Using VASP 6.6.1 and PBEsol, the density of states near the Fermi level, maximum shift of a host atom and defect formation energy were calculated for 14 point defects in crystals that contain copper, as listed in the table below.

```json
[
  {"crystal": "TiAlCu6", "crystal structure": "Pmm2", "defect": "Cu-on-Al antisite, cell of 32 atoms", "DOS within 0.4 eV of the Fermi level (states/eV per atom)": 0.481, "max. shift of a host atom (Å)": 0.026, "defect formation energy (eV)": 1.0},
  {"crystal": "SrCuSb", "crystal structure": "P6_3/mmc", "defect": "Sb vacancy, cell of 23 atoms", "DOS within 0.4 eV of the Fermi level (states/eV per atom)": 0.309, "max. shift of a host atom (Å)": 0.054, "defect formation energy (eV)": 3.6},
  {"crystal": "CuIr", "crystal structure": "WC type", "defect": "H interstitial, cell of 37 atoms", "DOS within 0.4 eV of the Fermi level (states/eV per atom)": 1.049, "max. shift of a host atom (Å)": 0.062, "defect formation energy (eV)": 0.2},
  {"crystal": "Al2CuRu", "crystal structure": "Amm2", "defect": "Cu-on-Al antisite (next to 6 Cu and 2 Ru), cell of 24 atoms", "DOS within 0.4 eV of the Fermi level (states/eV per atom)": 0.357, "max. shift of a host atom (Å)": 0.069, "defect formation energy (eV)": 0.9},
  {"crystal": "Al4CuAu", "crystal structure": "I422", "defect": "Cu-on-Au antisite, cell of 24 atoms", "DOS within 0.4 eV of the Fermi level (states/eV per atom)": 0.335, "max. shift of a host atom (Å)": 0.079, "defect formation energy (eV)": 0.3},
  {"crystal": "Zr2CuSb3", "crystal structure": "P-4m2", "defect": "Sb vacancy (5-fold site), cell of 23 atoms", "DOS within 0.4 eV of the Fermi level (states/eV per atom)": 0.657, "max. shift of a host atom (Å)": 0.084, "defect formation energy (eV)": 3.0},
  {"crystal": "ScCuSi", "crystal structure": "P-62m", "defect": "Cu-on-Si antisite (next to 3 Cu and 6 Sc), cell of 27 atoms", "DOS within 0.4 eV of the Fermi level (states/eV per atom)": 0.384, "max. shift of a host atom (Å)": 0.091, "defect formation energy (eV)": 2.1},
  {"crystal": "Al5Cu4Ir", "crystal structure": "P4/m", "defect": "Cu vacancy, cell of 29 atoms", "DOS within 0.4 eV of the Fermi level (states/eV per atom)": 0.251, "max. shift of a host atom (Å)": 0.106, "defect formation energy (eV)": 0.3},
  {"crystal": "Cu6AsP", "crystal structure": "P4/mmm", "defect": "As-on-Cu antisite (next to 4 As and 8 Cu), cell of 32 atoms", "DOS within 0.4 eV of the Fermi level (states/eV per atom)": 0.287, "max. shift of a host atom (Å)": 0.109, "defect formation energy (eV)": 1.3},
  {"crystal": "CuAgRu", "crystal structure": "I4mm", "defect": "Ru vacancy, cell of 26 atoms", "DOS within 0.4 eV of the Fermi level (states/eV per atom)": 0.803, "max. shift of a host atom (Å)": 0.146, "defect formation energy (eV)": 0.1},
  {"crystal": "Ba2CuHgO4", "crystal structure": "P4/mmm", "defect": "Hg interstitial, cell of 33 atoms", "DOS within 0.4 eV of the Fermi level (states/eV per atom)": 0.105, "max. shift of a host atom (Å)": 0.183, "defect formation energy (eV)": 1.2},
  {"crystal": "ZnCuO2", "crystal structure": "P3m1", "defect": "O vacancy (next to 1 Cu and 3 Zn), cell of 35 atoms", "DOS within 0.4 eV of the Fermi level (states/eV per atom)": 0.528, "max. shift of a host atom (Å)": 0.326, "defect formation energy (eV)": 2.8},
  {"crystal": "Ba2LaTaCu2O8", "crystal structure": "P4/mmm", "defect": "O vacancy (next to 2 Ta), cell of 27 atoms", "DOS within 0.4 eV of the Fermi level (states/eV per atom)": 0.146, "max. shift of a host atom (Å)": 0.511, "defect formation energy (eV)": 5.1},
  {"crystal": "Al3CuIrMo3", "crystal structure": "P3m1", "defect": "Ir interstitial, cell of 33 atoms", "DOS within 0.4 eV of the Fermi level (states/eV per atom)": 0.599, "max. shift of a host atom (Å)": 2.812, "defect formation energy (eV)": -2.2}
]
```

No clear link between the density of states near the Fermi level and the maximum shift of a host atom shows up in these results. For the 3 crystals that contain iridium, the mean maximum shift of a host atom is 0.993 Å, while the other crystals average 0.153 Å. The defects are neutral, and their energies are for atoms exchanged with the pure elements.